Listed below are 9 films that contain nitrogen with their electron affinity and mean nearest-neighbour distance, all calculated with PBEsol using the unnamed plane-wave code.

| crystal | crystal structure | film | electron affinity (eV) | mean nearest-neighbour distance (Å) |
|---|---|---|---|---|
| Si6P2N4O3(010) | – | 8 Å, P at the surface | 4.0 | 1.71 |
| CsCN(010) | Amm2 | 14.4 Å | 1.5 | 1.85 |
| GaN(11-20) | wurtzite | 11.1 Å | 4.1 | 1.91 |
| WMoN2(11-20) | P3m1 | 5.8 Å | 4.2 | 1.95 |
| ScN(110) | zinc blende | 10.3 Å | 2.0 | 2.05 |
| GaIn3AsN3(11-20) | P3m1 | 7.1 Å | 4.5 | 2.11 |
| YSc2N3(110) | I4/mmm | 6.9 Å | 3.2 | 2.21 |
| Lu3InN4(010) | C2/m | 8.3 Å | 3.2 | 2.22 |
| In5P3N2(11-20) | R3m | 3.9 Å | 3.9 | 2.23 |

Sorting by the electron affinity gives no clear order in the mean nearest-neighbour distance. Of all entries, In5P3N2(11-20) has the largest mean nearest-neighbour distance (2.23 Å) and Si6P2N4O3(010) the smallest mean nearest-neighbour distance (1.71 Å).